Ionisation energy, electron affinity and band gap across sheets that contain lead

Table below has 8 sheets that contain lead. Columns: ionisation energy, electron affinity and band gap. All values calculated with r2SCAN in GPAW. Before these runs, all structures were relaxed with PBEsol.

```
crystal    ionisation energy (eV)  electron affinity (eV)  band gap (eV)
PbSb2Te4                     5.17                     4.2          1.001
Sc2PbTe4                     5.62                     4.6          1.043
Pb2TeSe                      4.50                     3.4          1.130
Pb4Te3Se                     4.56                     3.4          1.193
PbTe                         4.55                     3.1          1.432
PbS                          4.53                     2.6          1.956
MnPbI2Cl2                    6.30                     3.4          2.945
PbO                          4.89                     1.8          3.105
```

Most crystals here follow one pattern. The larger the electron affinity, the smaller the band gap. A few break it. MnPbI2Cl2 and PbTe go against this. Electron affinity: 3.4 eV for MnPbI2Cl2, 3.1 eV for PbTe. Band gap: 2.945 eV for MnPbI2Cl2, 1.432 eV for PbTe. So MnPbI2Cl2 has the larger electron affinity but the larger band gap.